For 7 crystals that contain yttrium, the formation energy and band gap were calculated with PBE using GPAW 26.7.0. The results are collected in the following table. Unlike the other columns, the mean atomic mass is derived from the formula alone and was not calculated.

| crystal | structure | formation energy (eV/atom) | mean atomic mass (u) | band gap (eV) |
|---|---|---|---|---|
| YAgO2 | P-6m2 | -1.92 | 57 | 0.000 |
| Y5Si3Ge | P6_3/mcm | -0.70 | 67 | 0.000 |
| YAlCo3Si | P6_3/mmc | -0.54 | 53 | 0.000 |
| LuYIr6B4 | P6/mmm | -0.65 | 122 | 0.000 |
| Y2Zn17 | R-3m | -0.24 | 68 | 0.000 |
| Y2ScIn2N5 | Immm | -0.92 | 52 | 1.277 |
| SrY2SnO6 | R32 | -2.65 | 48 | 1.404 |

The highest formation energy in the table belongs to Y2Zn17 (-0.24 eV/atom), the lowest to SrY2SnO6 (-2.65 eV/atom). Across the table, the band gap tends to decrease as the formation energy increases, though not in every case. One departure from the trend concerns Y2ScIn2N5 and YAgO2. With a formation energy of -0.92 eV/atom, Y2ScIn2N5 lies above YAgO2 at -1.92 eV/atom, but its band gap, 1.277 eV, is larger than that of YAgO2, 0.000 eV.

Measured band gaps are typically larger than those calculated with PBE.